# Calculated densities of states near the Fermi level for crystals of two elements

With LAK in VASP, the densities of states near the Fermi level were calculated for 18 crystals of two elements. The results are listed in the table. Relaxation of the structures was done beforehand, with r2SCAN. No calculation gives the mean atomic mass. It is read from the formula.

```
crystal  structure  mean atomic mass (u)  DOS within 0.2 eV of the Fermi level (states/eV per atom)
Mn2B        I4/mcm                  40.2                                                      0.764
Ti3Pt        Pm-3n                  84.7                                                      1.137
In3Cu     P6_3/mmc                 102.0                                                      0.379
CdIr4         R-3m                 176.3                                                      0.857
Ge5Pb3        Pmm2                 123.1                                                      0.148
MgAg3     P6_3/mmc                  87.0                                                      0.249
SnP3          R-3m                  52.9                                                      0.205
Ru2Si     P6_3/mmc                  76.7                                                      1.246
CoSi     NiAs type                  43.5                                                      0.499
NbAs      P6_3/mmc                  83.9                                                      0.557
Ti3Cu2      I4/mmm                  54.1                                                      1.013
AlCu3     P6_3/mmc                  54.4                                                      0.288
RhRu            C2                 102.0                                                      0.927
Cu2Rh        P-3m1                  76.7                                                      0.772
AuSn     NiAs type                 157.8                                                      0.306
Mo3Sn        Pm-3n                 101.6                                                      0.560
Pt2Ge        P-62m                 154.3                                                      0.196
Sc2Se3        R-3m                  65.4                                                      0.817
```

In this table, no clear relation is seen between density of states near the Fermi level and mean atomic mass. Of all entries, the density of states near the Fermi level of Ru2Si is highest (1.246 states/eV per atom). That of Ge5Pb3 is lowest (0.148 states/eV per atom).